Crystals that contain rhenium and their calculated Young's modulus and transverse speed of sound

For 11 crystals that contain rhenium, the Young's modulus and transverse speed of sound listed in the table are results of calculations carried out with MACE at the MACE-MPA-0 level. Mean atomic masses are included for reference and follow from the formulas rather than from any calculation.

| crystal | mean atomic mass (u) | Young's modulus (GPa) | transverse speed of sound (km/s) |
|---|---|---|---|
| NbReW (Cmme) | 154.3 | 344 | 2.86 |
| ReW6Mo (P-4m2) | 173.2 | 245 | 2.24 |
| ReMo3Sb2S4 (Pm) | 84.6 | 125 | 2.62 |
| Ag2ReTcO8 (I-4) | 52.2 | 21 | 1.16 |
| CsReS4 (I4_1/amd) | 74.6 | 13 | 1.14 |
| Ni4Re (I4/m) | 84.2 | 319 | 3.21 |
| Mn3Al2Re (Amm2) | 67.5 | 236 | 3.23 |
| FeNi2Re (Pmmm) | 89.9 | 275 | 2.94 |
| Nb2Re (Fmmm) | 124.0 | 222 | 2.59 |
| TaNbRe2 (C2/m) | 161.6 | 328 | 2.74 |
| CdRe3Ge2 (P6/mmm) | 136.0 | 149 | 2.12 |

Of the crystals in the table, Mn3Al2Re has the highest transverse speed of sound, at 3.23 km/s, while CsReS4 has the lowest, at 1.14 km/s. In most of these crystals a higher transverse speed of sound is matched by a higher Young's modulus, although this holds as a tendency rather than a rule. One pair that goes against it is Mn3Al2Re and TaNbRe2. Although Mn3Al2Re has the higher transverse speed of sound, 3.23 km/s compared with 2.74 km/s, its Young's modulus of 236 GPa is lower than the 328 GPa of TaNbRe2.